Computed formation energies for crystals that contain tungsten

Using Quantum ESPRESSO 7.5 with PBEsol, I obtained the formation energies of 14 crystals that contain tungsten, listed in the table below. The mean atomic mass follows from the formula alone and is not a result of the calculations.

| crystal | structure | mean atomic mass (u) | formation energy (eV/atom) |
|---|---|---|---|
| RuW | Fd-3m | 142 | 0.14 |
| NbWMo2 | Pm | 117 | −0.08 |
| TaNbRu9W | P3m1 | 114 | −0.11 |
| Nb2Co9W | R3m | 75 | −0.17 |
| W5Si9Ge | Imm2 | 83 | −0.40 |
| TiIr4RuW2 | Pmm2 | 161 | −0.40 |
| Ti4Ni2WMoSi8 | Cm | 51 | −0.52 |
| Zr3W2Si3 | P6_3/mcm | 91 | −0.71 |
| HfWN2 | P-6 | 98 | −1.26 |
| WMoO6 | P4/n | 47 | −2.09 |
| WPO5 | P4/nmm | 42 | −2.14 |
| WO3 | P4/ncc | 58 | −2.22 |
| HfWO4 | Pmmm | 71 | −2.61 |
| HfWO4 | I4_1md | 71 | −2.64 |

The formation energy ranges from −2.64 eV/atom for HfWO4 (I4_1md) to 0.14 eV/atom for RuW. There is a general tendency for the mean atomic mass to be higher when the formation energy is higher. The tendency does not hold for WMoO6 and HfWO4 (I4_1md). The formation energy of WMoO6 is higher (−2.09 eV/atom, against −2.64 eV/atom for HfWO4 (I4_1md)). Its mean atomic mass is lower (47 u, against 71 u).